Computed formation energy and longitudinal speed of sound of crystals of space group Imm2

Here we have 10 crystals of space group Imm2. Their formation energy and longitudinal speed of sound were computed with SevenNet-0, using SevenNet.

```
crystal	formation energy (eV/atom)	longitudinal speed of sound (km/s)
Al3As2P	-0.5468	6.3
ZrHfCr2W2	-0.2105	4.6
ZnHg2Te2S	-0.2841	2.8
Ti2Mo2CN	-0.7881	7.0
TaNbP2	-0.9252	5.8
GaIn4As5	-0.2457	3.6
CuAuSn2	-0.1111	3.0
AlGa3InSb5	-0.1402	3.5
Ga2InSb3	-0.1276	3.3
Al4BAs5	-0.3002	5.5
```

Of all entries, Ti2Mo2CN has the highest longitudinal speed of sound, at 7.0 km/s, and ZnHg2Te2S the lowest, at 2.8 km/s. If you compare crystals two at a time, the one with the higher longitudinal speed of sound mostly has the lower formation energy. Look at AlGa3InSb5 and ZnHg2Te2S to see that the rule is not strict: AlGa3InSb5 has a higher longitudinal speed of sound (3.5 km/s against 2.8 km/s), but a higher formation energy (-0.1402 eV/atom against -0.2841 eV/atom).